PBE+D4 calculations with VASP were performed for 9 crystals of two elements, and the resulting elastic constant C11, transverse speed of sound and Young's modulus are given in the table.

| crystal | C11 (GPa) | transverse speed of sound (km/s) | Young's modulus (GPa) |
|---|---|---|---|
| CsBr (rock salt) | 28.1 | 1.209 | 14 |
| AlAs (wurtzite) | 131.1 | 3.234 | 99 |
| GaAs (wurtzite) | 132.1 | 2.825 | 105 |
| InP (zinc blende) | 91.9 | 2.568 | 81 |
| GaAs (zinc blende) | 108.8 | 2.847 | 107 |
| AlP (zinc blende) | 131.3 | 4.466 | 121 |
| AlSb (zinc blende) | 81.6 | 2.628 | 75 |
| CsI (rock salt) | 24.6 | 1.056 | 11 |
| GaP (zinc blende) | 135.5 | 3.586 | 133 |

With 4.466 km/s, the transverse speed of sound of AlP is the highest in the set. The lowest transverse speed of sound, 1.056 km/s, is calculated for CsI. A higher transverse speed of sound is generally accompanied by a higher Young's modulus, although the trend is not strict. This tendency is not followed by AlAs and GaAs (wurtzite). Although the transverse speed of sound of AlAs is higher (3.234 km/s against 2.825 km/s), its Young's modulus of 99 GPa is lower than the 105 GPa of GaAs (wurtzite). The series AlP 4.466 km/s, GaP 3.586 km/s, InP 2.568 km/s shows the transverse speed of sound falling at each step as one element is replaced by the next heavier member of its group.